Here we look at 11 point defects in crystals that contain silicon. The table shows their substitution energy and density of states near the Fermi level. We calculated these values with PBE, using CP2K.

<table>
<tr><th>crystal</th><th>crystal structure</th><th>defect</th><th>substitution energy (eV)</th><th>DOS within 0.4 eV of the Fermi level (states/eV per atom)</th></tr>
<tr><td>Si3Sn</td><td>C2/m</td><td>Bi-doped, cell of 32 atoms</td><td>0.8</td><td>0.23</td></tr>
<tr><td>MoSiGe</td><td>I4mm</td><td>Nb-doped, cell of 27 atoms</td><td>-0.3</td><td>0.23</td></tr>
<tr><td>CoNi2RuSi8</td><td>Cmmm</td><td>Ag-doped, cell of 24 atoms</td><td>2.8</td><td>0.25</td></tr>
<tr><td>NiSi</td><td>Pnma</td><td>Al-doped, cell of 32 atoms</td><td>-0.1</td><td>0.29</td></tr>
<tr><td>NiPdSiGe</td><td>Pmn2_1</td><td>As-doped, cell of 32 atoms</td><td>0.6</td><td>0.34</td></tr>
<tr><td>TaSiC2</td><td>P3m1</td><td>P-doped, cell of 36 atoms</td><td>-0.5</td><td>0.35</td></tr>
<tr><td>Si</td><td>I4_1/amd</td><td>Mn-doped, cell of 32 atoms</td><td>0.2</td><td>0.37</td></tr>
<tr><td>IrSi</td><td>Pnma</td><td>Ga-doped, cell of 32 atoms</td><td>0.8</td><td>0.38</td></tr>
<tr><td>Zr4Pt3RuSi4</td><td>Pm</td><td>Sb-doped, cell of 24 atoms</td><td>1.6</td><td>0.47</td></tr>
<tr><td>Mo3Si</td><td>Pm-3n</td><td>Bi-doped, cell of 32 atoms</td><td>3.9</td><td>0.50</td></tr>
<tr><td>Ta2Si</td><td>antifluorite</td><td>P-doped, cell of 24 atoms</td><td>-0.6</td><td>0.67</td></tr>
</table>

We looked for a connection between the substitution energy and the density of states near the Fermi level. In this table, none is clearly visible.

The defects are neutral. Their energies refer to exchanging atoms with the pure elements.